Below are effective hole mass and formation energy of 8 crystals of three elements. All values come from PBEsol calculations run in VASP.

```
crystal	structure	hole mass (mₑ)	formation energy (eV/atom)
AgAu3O2	R-3m	0.3	0.0119
Al3In2As5	R3m	0.1	-0.3163
InB3N4	P-43m	1.0	-0.3458
Al5As2P3	I-4m2	0.3	-0.5111
YGa2N3	Cm	2.4	-0.8093
RbInS2	I-42d	0.8	-0.9237
NaCuO	I4/mmm	3.4	-1.0009
Rb3W2Cl9	P6_3/mmc	1.6	-1.3874
```

The effective hole mass tends to fall as the formation energy rises, with some exceptions. The comparison between AgAu3O2 and Al3In2As5 breaks the pattern. The formation energy is 0.0119 eV/atom for AgAu3O2 and −0.3163 eV/atom for Al3In2As5, but the effective hole mass of AgAu3O2, 0.3 mₑ, is larger than the 0.1 mₑ found for Al3In2As5. The formation energy spans −1.3874 eV/atom (Rb3W2Cl9) to 0.0119 eV/atom (AgAu3O2).